This table collects our PBEsol+D3(BJ) results for the formation energy, density and volume per atom of 14 crystals that contain chlorine. We run all calculations in SIESTA 5.4.2.

| crystal | formation energy (eV/atom) | density (g/cm³) | volume per atom (Å³) |
|---|---|---|---|
| Cs2Tl2BrCl5 (I4mm) | -1.576 | 4.6 | 33.31 |
| CsPbCl3 (cubic perovskite) | -1.763 | 4.3 | 34.74 |
| Rb2Tl2BrCl5 (I4mm) | -1.493 | 4.2 | 33.47 |
| Zn6P3BrCl2 (P31m) | -0.261 | 4.1 | 21.63 |
| ZnCdCl4 (C2/m) | -1.242 | 4.1 | 21.82 |
| Cs2NaLaBr4Cl2 (I4/mmm) | -2.316 | 4.0 | 34.02 |
| Cs2LiBiCl6 (P4/mmm) | -1.842 | 3.9 | 29.50 |
| Cd3Cl4F2 (I4/mmm) | -1.359 | 3.6 | 26.33 |
| Zn2BrCl3 (P-6m2) | -0.882 | 3.6 | 24.59 |
| Cs2NaLaCl6 (Fm-3m) | -2.447 | 3.4 | 30.86 |
| Rb2LiBiCl6 (P4/mmm) | -1.772 | 3.4 | 29.12 |
| K2LiBiCl6 (P4/mmm) | -1.725 | 2.9 | 28.82 |
| Mg2BrCl3 (P-6m2) | -1.729 | 2.5 | 26.44 |
| Ca2BrCl3 (P-6m2) | -2.356 | 2.2 | 33.33 |

CsPbCl3 has the largest volume per atom in the table, 34.74 Å³, and Zn6P3BrCl2 has the smallest volume per atom, 21.63 Å³. Crystals with a higher formation energy mostly have a smaller volume per atom. The tendency does not hold for CsPbCl3 and Cs2NaLaCl6. Although CsPbCl3 has the higher formation energy of the two, -1.763 eV/atom against -2.447 eV/atom, its volume per atom of 34.74 Å³ is larger than the 30.86 Å³ of Cs2NaLaCl6. The series K2LiBiCl6 28.82 Å³, Rb2LiBiCl6 29.12 Å³, Cs2LiBiCl6 29.50 Å³ replaces one element by the next one down the group, and each step raises the volume per atom. The formation energy of CsPbCl3 is -1.763 eV/atom and that of Mg2BrCl3 is -1.729 eV/atom, almost the same, yet the volume per atom differs clearly, 34.74 Å³ against 26.44 Å³. The results say nothing about whether all of these crystals can be made. Some of them exist only on paper.